Below are 14 crystals that contain cadmium with their band gaps. The values come from calculations with HSE06, run in VASP. The structures come from an earlier relaxation with PBEsol. The mean atomic mass is not a calculated result. It follows from the formula. These calculations do not show whether all of these crystals can be made. Some exist only on paper.

<table>
<tr><th>crystal</th><th>structure</th><th>mean atomic mass (u)</th><th>band gap (eV)</th></tr>
<tr><td>Cd2HgF6</td><td>C2/c</td><td>59.9</td><td>4.045</td></tr>
<tr><td>MgZn2CdO4</td><td>I-42m</td><td>41.4</td><td>2.473</td></tr>
<tr><td>Mg2Zn2CdTe5</td><td>Pm</td><td>93.0</td><td>2.160</td></tr>
<tr><td>ZnCdSe2</td><td>Cm</td><td>83.9</td><td>1.977</td></tr>
<tr><td>Zn3CdO4</td><td>P-43m</td><td>46.6</td><td>1.901</td></tr>
<tr><td>Cd2GeSnP4</td><td>I-4</td><td>67.5</td><td>1.526</td></tr>
<tr><td>MgCdSe2</td><td>R-3m</td><td>73.7</td><td>1.496</td></tr>
<tr><td>CdHgS2</td><td>P-4m2</td><td>94.3</td><td>1.275</td></tr>
<tr><td>CaCd2Sb2</td><td>P-3m1</td><td>101.7</td><td>0.916</td></tr>
<tr><td>CdSn4S5</td><td>I4</td><td>74.8</td><td>0.509</td></tr>
<tr><td>CdHg2Te3</td><td>Cm</td><td>149.4</td><td>0.402</td></tr>
<tr><td>CdHg2Se3</td><td>P3m1</td><td>125.1</td><td>0.323</td></tr>
<tr><td>Cd6Te5Se</td><td>P-3m1</td><td>116.0</td><td>0.000</td></tr>
<tr><td>Cd2TeSe</td><td>R-3m</td><td>107.8</td><td>0.000</td></tr>
</table>

Among the crystals, 4 contain zinc. On average, their band gap is 2.128 eV. The remaining crystals average 1.049 eV. Crystals with a larger band gap mostly have a lower mean atomic mass. One exception is Mg2Zn2CdTe5. It has a larger band gap than Cd2GeSnP4 (2.160 eV against 1.526 eV), but a higher mean atomic mass (93.0 u against 67.5 u).